For 7 films with (11-20) faces, the ionisation energy and minimum direct gap were determined by calculation. The method was r2SCAN+D3(BJ) and the code was the unnamed code. Prior to these calculations, all structures were relaxed using PBE.

```
crystal             crystal structure    film  ionisation energy (eV)  minimum direct gap (eV)
GaInAsN(11-20)                    R3m   5.6 Å                    4.90                     0.76
Ga4SbAsP2(11-20)                  R3m  10.2 Å                    5.06                     1.08
AlGaIn2N4(11-20)                 P3m1   8.4 Å                    5.50                     1.10
In4CdAs4S(11-20)                  R3m   8.7 Å                    5.29                     1.17
Zn3CdO4(11-20)                   P3m1   8.4 Å                    6.05                     1.30
ZnHg4S5(11-20)                    R3m   4.2 Å                    5.94                     1.67
Zn2Cd2Te3Se(11-20)                R3m  11.1 Å                    5.58                     1.67
```

A larger minimum direct gap is, for the most part, accompanied by a higher ionisation energy. Comparing Zn2Cd2Te3Se(11-20) with Zn3CdO4(11-20) illustrates a departure from the trend. With a minimum direct gap of 1.67 eV against 1.30 eV, Zn2Cd2Te3Se(11-20) might be expected to follow the pattern, yet its ionisation energy of 5.58 eV is lower than the 6.05 eV found for Zn3CdO4(11-20). The ionisation energy is highest for Zn3CdO4(11-20), at 6.05 eV, and lowest for GaInAsN(11-20), at 4.90 eV. A mean ionisation energy of 5.08 eV is obtained for the 3 crystals that contain arsenic, as opposed to 5.77 eV for the rest of the set.